## Calculated volume per atom and band gap of crystals of four elements

The table lists the calculated volume per atom and band gap of 13 crystals of four elements. All values were obtained with r2SCAN+D3(BJ) in the unnamed code.

| crystal | structure | volume per atom (Å³) | band gap (eV) |
|---|---|---|---|
| Ga2CuAgSe4 | I-4 | 22.924 | 0.640 |
| ZrTiSe3S3 | Pm | 21.145 | 0.745 |
| HfNbCN | R3m | 11.399 | 0.000 |
| Al2InB3N6 | P-6m2 | 13.263 | 0.000 |
| H4CN2O | Pnma | 7.905 | 5.812 |
| MgZnCd2Se4 | I-4 | 26.103 | 1.786 |
| ZrHf2Se5S | Cm | 24.895 | 0.796 |
| NaLiNb2O6 | R3 | 11.250 | 3.752 |
| BaCaZr2O6 | P4/mmm | 14.260 | 3.831 |
| CuAg2PS4 | I-4 | 19.530 | 1.578 |
| Ca3Ag3AsP2 | P-62m | 19.924 | 0.000 |
| Zr3TiAl3Sn | Pm | 18.847 | 0.000 |
| ThCa2HfBr12 | Pmm2 | 28.371 | 1.607 |

With 28.371 Å³, ThCa2HfBr12 has the largest volume per atom of all crystals in the table, whereas the volume per atom of H4CN2O is smallest, at 7.905 Å³. A systematic dependence of the volume per atom on the band gap cannot be identified from these data.